## Calculated volume per atom, minimum optical phonon frequency, density and shear modulus of crystals that contain mercury

For 13 crystals that contain mercury, the volume per atom, minimum optical phonon frequency, density and shear modulus given below were calculated with Stillinger-Weber, using LAMMPS 22 Jul 2025.

| crystal | structure | volume per atom (Å³) | min. optical phonon at Γ (cm⁻¹) | density (g/cm³) | shear modulus (GPa) |
|---|---|---|---|---|---|
| Zn4HgSeS4 | R3m | 21.47 | 39.10 | 5.177 | 28 |
| ZnHgS2 | R3m | 22.31 | 74.73 | 6.141 | 28 |
| Zn7HgTe2S6 | P3m1 | 22.77 | 26.73 | 5.040 | 35 |
| Zn3HgSe4 | Pm | 24.00 | 57.87 | 6.164 | 26 |
| Zn3HgSe4 | P-4m2 | 24.04 | 52.28 | 6.154 | 25 |
| Zn2HgSe3 | Imm2 | 24.45 | 67.52 | 6.433 | 24 |
| Zn3CdHgSe5 | Imm2 | 24.72 | 42.31 | 6.073 | 26 |
| ZnHgSe2 | Pna2_1 | 25.33 | 53.53 | 6.948 | 23 |
| Cd3Hg2SeS4 | R3m | 25.52 | 38.47 | 6.153 | 32 |
| Cd3HgSeS3 | Pm | 25.58 | 67.78 | 5.785 | 34 |
| ZnHg4Se5 | R3m | 26.92 | 24.99 | 7.787 | 20 |
| Zn2HgTe2Se | Imm2 | 28.14 | 54.90 | 6.545 | 20 |
| Cd2HgTe3 | I-4m2 | 33.89 | 51.92 | 6.601 | 18 |

The shear modulus ranges from 18 GPa for Cd2HgTe3 to 35 GPa for Zn7HgTe2S6. Crystals with a higher shear modulus generally have a lower density. Cd3Hg2SeS4 and Zn3CdHgSe5 are one exception. Cd3Hg2SeS4 has the higher shear modulus of the two, 32 GPa compared with 26 GPa, while its density, 6.153 g/cm³, is higher than that of Zn3CdHgSe5, 6.073 g/cm³.